This covers 9 films that contain copper. For each one the table gives density of states near the Fermi level and work function, calculated with PBEsol in GPAW 26.7.0.

| crystal | crystal structure | film | DOS within 0.2 eV of the Fermi level (states/eV per atom) | work function (eV) |
|---|---|---|---|---|
| MgCuSe2(100) | Pmn2_1 | 8.0 Å | 0.56 | 5.824 |
| Mg3ZnCu2O6(100) | – | 13 Å, Cu at the surface | 0.41 | 5.427 |
| AlNiCu(110) | – | 12 Å, Al at the surface | 0.45 | 4.848 |
| CuAu(100) | Pmmn | 8.4 Å | 0.33 | 4.835 |
| CuPt(11-20) | R-3m | 6.8 Å | 0.64 | 4.729 |
| AlCu(110) | P4/mmm | 11.8 Å | 0.34 | 4.560 |
| Al4CuAu(100) | I422 | 12.3 Å | 0.38 | 4.366 |
| Al5In2Cu7(11-20) | – | 10 Å, In at the surface | 0.39 | 4.223 |
| Mg3Al4Tl2Cu3(001) | – | 11 Å, Tl at the surface | 0.46 | 4.150 |

In this set, work function and density of states near the Fermi level look unrelated.